### Crystals of space group P4/m: calculated formation energy and volume per atom

For 16 crystals of space group P4/m, the table gives the formation energy and volume per atom as we calculate them with MACE-MPA-0, using MACE. We add the mean atomic mass from the formula. It is not a result of the calculations.

```
crystal        mean atomic mass (u)  formation energy (eV/atom)  volume per atom (Å³)
CaTiB4C4                       17.9                     −0.1909                   9.3
CaHfB4C4                       31.0                     −0.2963                   9.4
CaZrB4C4                       22.3                     −0.3227                   9.6
Fe5Co4Pd                       62.1                     −0.0175                  12.1
Sr2TiSnO6                      43.8                     −2.8143                  12.9
Sr2HfTiO6                      49.8                     −3.4036                  13.1
Fe5NiRh4                       75.0                     −0.0265                  13.3
Sr4ZrHf2TiO12                  51.9                     −3.4369                  13.6
Sr2HfSnO6                      56.8                     −2.9574                  13.8
Sr2ZrNbO6                      45.5                     −3.1296                  14.0
HfSnPb2O6                      80.8                     −2.1249                  14.1
Sr2ZrHfO6                      54.1                     −3.4642                  14.2
Sr2HfPbO6                      65.7                     −2.6846                  14.6
Ti4NbRu5                       79.0                     −0.6542                  14.8
Hf4AlNi4Sn                    109.4                     −0.5764                  16.5
Y4AlPd4Bi                     101.7                     −0.8694                  22.6
```

Of all entries, Y4AlPd4Bi shows the largest volume per atom (22.6 Å³) and CaTiB4C4 the smallest volume per atom (9.3 Å³). Sorting the rows by volume per atom shows that the mean atomic mass mostly grows along with it, so a larger volume per atom tends to mean a higher mean atomic mass. Sr2ZrNbO6 and Fe5Co4Pd go against this tendency: Sr2ZrNbO6 has the larger volume per atom (14.0 Å³ against 12.1 Å³), yet its mean atomic mass is lower, 45.5 u against 62.1 u. The comparison of Sr2ZrHfO6 with Fe5NiRh4 gives a further exception. Although Sr2ZrHfO6 has the larger volume per atom, with 14.2 Å³ against 13.3 Å³, its mean atomic mass (54.1 u) is lower than the value for Fe5NiRh4 (75.0 u).